Using PET-OMat-S as implemented in UPET 0.3.1, we computed the minimum optical phonon frequency, mean nearest-neighbour distance, elastic constant C12 and Poisson's ratio of 10 crystals that contain silicon. The table below summarizes these values.

| crystal | min. optical phonon at Γ (cm⁻¹) | mean nearest-neighbour distance (Å) | C12 (GPa) | Poisson's ratio |
|---|---|---|---|---|
| PdMoSi2 (P4/mmm) | −38.2 | 2.61 | 185.85 | 0.4091 |
| W2SiN (P4/mmm) | −318.2 | 2.35 | 305.19 | 0.3928 |
| CoRu2Si6 (P-3m1) | 94.1 | 2.38 | 127.03 | 0.3903 |
| ZrTiSiN (R3m) | 145.0 | 2.30 | 115.17 | 0.3758 |
| ZrCrSiC (R3m) | 153.1 | 2.22 | 105.50 | 0.3690 |
| HfVSiC (R3m) | 151.3 | 2.25 | 105.22 | 0.3525 |
| TiCoNi3Si10 (R3m) | 65.7 | 2.34 | 115.81 | 0.3271 |
| Si4GeSn2C5 (P3m1) | 57.0 | 1.98 | 75.66 | 0.2593 |
| Si7Sn (P-43m) | 97.6 | 2.41 | 53.11 | 0.2334 |
| ZrSi5N8 (R-3m) | 102.6 | 1.85 | 111.34 | 0.1926 |

The elastic constant C12 and the Poisson's ratio largely move together, so a higher elastic constant C12 mostly comes with a higher Poisson's ratio. The trend does not hold for TiCoNi3Si10 and ZrCrSiC. Although the elastic constant C12 of TiCoNi3Si10, 115.81 GPa, is higher than that of ZrCrSiC, 105.50 GPa, its Poisson's ratio is lower, at 0.3271 against 0.3690. ZrSi5N8 and HfVSiC likewise do not follow the pattern: with an elastic constant C12 of 111.34 GPa, ZrSi5N8 lies above HfVSiC at 105.22 GPa, but the Poisson's ratio of ZrSi5N8, 0.1926, is lower than the 0.3525 found for HfVSiC. In the phonon table, negative frequencies stand for imaginary modes, which indicate that the structure is not stable in this form.